## Calculated formation energy, volume per atom and density of crystals that contain calcium

Calculated values (PET-MAD-S 1.6, UPET) of the formation energy, volume per atom and density are listed for 9 crystals that contain calcium. Unlike the other columns, the mean atomic mass is not a result of the calculations but of the formula.

| crystal | structure | formation energy (eV/atom) | volume per atom (Å³) | mean atomic mass (u) | density (g/cm³) |
|---|---|---|---|---|---|
| CaBi2 | Cmcm | -0.6262 | 31.33 | 152.68 | 8.09 |
| CaMg2Bi2 | P-3m1 | -0.7051 | 30.43 | 101.33 | 5.53 |
| Ca2MgZnPd | Imm2 | -0.4531 | 23.80 | 55.25 | 3.86 |
| BaCaY2Mg8 | P3m1 | -0.1037 | 28.62 | 45.81 | 2.66 |
| Na2CaIN | P4/mmm | -0.8131 | 22.55 | 45.39 | 3.34 |
| Ca12As3PN4 | Pm | -1.2863 | 21.18 | 39.64 | 3.11 |
| Ca2C | antifluorite | 0.2087 | 20.28 | 30.72 | 2.52 |
| Ca2Si3B | R32 | -0.3444 | 18.30 | 29.20 | 2.65 |
| K2CaMgF6 | Fm-3m | -3.6622 | 14.66 | 25.66 | 2.91 |

In most cases, the crystal with the higher density also has the higher mean atomic mass. This does not hold for Ca12As3PN4 and BaCaY2Mg8. The density of Ca12As3PN4, 3.11 g/cm³, exceeds the 2.66 g/cm³ of BaCaY2Mg8, but the mean atomic mass of Ca12As3PN4 is lower: 39.64 u against 45.81 u. Volume per atom: 28.62 Å³ for BaCaY2Mg8, 21.18 Å³ for Ca12As3PN4. Since density equals mean atomic mass over volume per atom, the larger volume of BaCaY2Mg8 makes it less dense than Ca12As3PN4 despite its heavier atoms. The density is highest for CaBi2 (8.09 g/cm³) and lowest for Ca2C (2.52 g/cm³).